The values in the table below are the entropy at 298 K, elastic constant C11 and c-axis thermal expansion coefficient at 300 K of 14 crystals of space group P3m1, calculated with PBEsol using VASP.

<table>
<tr><th>crystal</th><th>entropy at 298 K (J/(K·mol of atoms))</th><th>C11 (GPa)</th><th>c-axis thermal expansion coefficient at 300 K (×10⁻⁶/K)</th></tr>
<tr><td>In2SbAs</td><td>42</td><td>78.3</td><td>4.47</td></tr>
<tr><td>MgHgSe2</td><td>42</td><td>70.1</td><td>1.16</td></tr>
<tr><td>AlIn2As3</td><td>35</td><td>106.8</td><td>4.69</td></tr>
<tr><td>Al2InAs3</td><td>32</td><td>118.1</td><td>4.24</td></tr>
<tr><td>In3P2N</td><td>31</td><td>120.0</td><td>2.36</td></tr>
<tr><td>AlGa2SbP2</td><td>29</td><td>126.2</td><td>4.56</td></tr>
<tr><td>SrGaGeH</td><td>29</td><td>141.7</td><td>22.64</td></tr>
<tr><td>CaGaGeH</td><td>27</td><td>150.2</td><td>24.37</td></tr>
<tr><td>AlBSbP</td><td>22</td><td>180.9</td><td>2.97</td></tr>
<tr><td>Ga2BP3</td><td>22</td><td>183.1</td><td>3.18</td></tr>
<tr><td>Si7Ge</td><td>21</td><td>180.3</td><td>2.74</td></tr>
<tr><td>ScAlInN3</td><td>17</td><td>405.0</td><td>9.08</td></tr>
<tr><td>ScAl2N3</td><td>13</td><td>307.8</td><td>2.89</td></tr>
<tr><td>TiSi3C4</td><td>11</td><td>414.4</td><td>2.95</td></tr>
</table>

The entropy at 298 K tends to move opposite to the elastic constant C11, in the sense that crystals whose elastic constant C11 is higher mostly have a lower entropy at 298 K. Ga2BP3 and Si7Ge go against the trend. With an elastic constant C11 of 183.1 GPa, Ga2BP3 lies above Si7Ge at 180.3 GPa, while its entropy at 298 K is higher, at 22 J/(K·mol of atoms) against 21 J/(K·mol of atoms).